# Films that contain tellurium: electron affinity and band gap

Each row gives electron affinity and band gap for one of 9 films that contain tellurium. The numbers were calculated with optB88-vdW, using SIESTA. The crystal structures were relaxed beforehand with PBEsol.

| crystal | crystal structure | film | electron affinity (eV) | band gap (eV) |
|---|---|---|---|---|
| TlBiTeSe(11-20) | R3m | 8.7 Å | 3.81 | 0.911 |
| MgZnHg3Te5(100) | Imm2 | 6.8 Å | 3.87 | 1.264 |
| Bi3SbTe5Se(010) | Cm | 4.3 Å | 3.60 | 1.187 |
| MgCdTe2(110) | I-42d | 6.9 Å | 3.48 | 2.121 |
| LiBiTeSe(100) | Pmn2_1 | 6.7 Å | 4.46 | 0.574 |
| Sc2GeTe2Se2(100) | Imm2 | 5.6 Å | 4.06 | 0.635 |
| Zn4CdTe2Se3(11-20) | R3m | 4.2 Å | 3.05 | 2.652 |
| Sn2TeS(11-20) | R-3m | 4.3 Å | 3.70 | 1.133 |
| GeTe(11-20) | R3m | 6.2 Å | 4.28 | 0.534 |

The largest band gap in the table belongs to Zn4CdTe2Se3(11-20), at 2.652 eV. The smallest belongs to GeTe(11-20), at 0.534 eV. In this table, the electron affinity tends to drop as the band gap rises. The tendency does not hold for MgZnHg3Te5(100) compared with Sn2TeS(11-20). MgZnHg3Te5(100) has the larger band gap, 1.264 eV against 1.133 eV. Its electron affinity of 3.87 eV is still larger than the 3.70 eV of Sn2TeS(11-20).